Minimum direct gap and effective hole mass computed for crystals of three elements

For 6 crystals of three elements, the table reports minimum direct gap and effective hole mass as obtained from calculations with r2SCAN. These calculations were carried out in GPAW 26.7.0. The atomic positions and cell shapes had been optimised with PBE in advance. The mean atomic mass is included for reference. It is obtained from the formula rather than computed.

| crystal | mean atomic mass (u) | minimum direct gap (eV) | hole mass (mₑ) |
|---|---|---|---|
| Li6Br3N (I4/m) | 30 | 2.89 | 2.69 |
| SiTeO4 (Cmmm) | 37 | 1.17 | 0.52 |
| CaZn3O4 (Amm2) | 38 | 1.63 | 0.82 |
| AlInP2 (P-4m2) | 51 | 2.07 | 0.27 |
| LuTaO4 (P-4m2) | 70 | 3.10 | 1.57 |
| GaCuSe2 (I-42d) | 73 | 0.32 | 0.15 |

Where the minimum direct gap is larger, the effective hole mass is usually larger as well. A counterexample is found in AlInP2 and SiTeO4. With 2.07 eV against 1.17 eV, AlInP2 has the larger minimum direct gap. With 0.27 mₑ against 0.52 mₑ, its effective hole mass is still smaller than that of SiTeO4. The minimum direct gap ranges from 0.32 eV for GaCuSe2 to 3.10 eV for LuTaO4.